# Bulk modulus, shear modulus and density in a set of crystals that contain carbon

The values in the following table are bulk modulus, shear modulus and density for 10 crystals that contain carbon, all computed with PET-OMat-S in UPET 0.3.1.

| crystal | structure | bulk modulus (GPa) | shear modulus (GPa) | density (g/cm³) |
|---|---|---|---|---|
| NbW3C2N2 | Pmm2 | 350.37 | 234.8 | 13.533 |
| SiCN2 | Pmn2_1 | 238.15 | 161.8 | 3.090 |
| TaNb4C5 | C2/m | 290.17 | 160.2 | 8.930 |
| Hf4CN3 | C2/m | 249.51 | 151.0 | 13.401 |
| Si2SnC3 | Cm | 171.02 | 130.7 | 4.722 |
| Hf2Ta3CN4 | Cm | 273.28 | 120.6 | 14.216 |
| SiSnC2 | R3m | 156.65 | 118.0 | 5.302 |
| TiAlWC | P-3m1 | 158.92 | 108.9 | 8.177 |
| WSi3C4 | P-43m | 199.81 | 99.3 | 5.798 |
| Mn9Cu3C2N | P-3m1 | 75.69 | 38.8 | 7.076 |

Of all entries, NbW3C2N2 shows the highest shear modulus (234.8 GPa) and Mn9Cu3C2N the lowest (38.8 GPa). On the whole, the bulk modulus rises with the shear modulus: where the shear modulus is higher, the bulk modulus is mostly higher too. SiCN2 and Hf2Ta3CN4 go against this tendency. SiCN2 has the higher shear modulus (161.8 GPa against 120.6 GPa), yet its bulk modulus is lower (238.15 GPa against 273.28 GPa). The calculations do not establish that each of these crystals can be made. Some of them are, for now, only on paper.